**Table of mean nearest-neighbour distance, effective electron mass, density and band gap for crystals of space group Pm that contain selenium**

For 8 crystals of space group Pm that contain selenium, we calculated the mean nearest-neighbour distance, effective electron mass, density and band gap with PBEsol, using VASP, and gathered the results in the table. Keep in mind that some of these crystals exist only on paper, and calculations like these cannot show whether all of them can be made.

```
crystal        mean nearest-neighbour distance (Å)  electron mass (mₑ)  density (g/cm³)  band gap (eV)
MgHgSe2                                     2.5922                 0.1              5.8          0.429
Zn3CdTe2Se2                                 2.5106                 0.1              5.6          0.556
MnCdCu4Si2Se8                               2.3547                 0.1              5.3          0.500
Zn7CdTe4Se2S2                               2.4833                 0.1              5.4          0.373
Zn3HgSeS3                                   2.3709                 0.1              5.5          0.608
Zn3CdSe2S2                                  2.3717                 0.1              5.0          1.270
MgZn3Te2SeS                                 2.4602                 0.1              4.8          0.964
Mg4Ga2Ag2Se7S                               2.4352                 0.1              4.3          1.472
```

Crystals with a larger band gap tend to have a lower density, though not in every case. Zn3CdTe2Se2 and Zn7CdTe4Se2S2 go against this trend. Zn3CdTe2Se2 has the larger band gap (0.556 eV against 0.373 eV), yet its density is higher, at 5.6 g/cm³ against 5.4 g/cm³. Zn3HgSeS3 and MnCdCu4Si2Se8 break the pattern too: Zn3HgSeS3 has the larger band gap (0.608 eV against 0.500 eV), yet its density is higher than that of MnCdCu4Si2Se8 (5.5 g/cm³ against 5.3 g/cm³). Averaged over the 5 crystals that contain sulfur, the density is 5.0 g/cm³. Averaged over all the others, it is 5.6 g/cm³. No crystal in the table exceeds the density of MgHgSe2, at 5.8 g/cm³, and none falls below that of Mg4Ga2Ag2Se7S, at 4.3 g/cm³.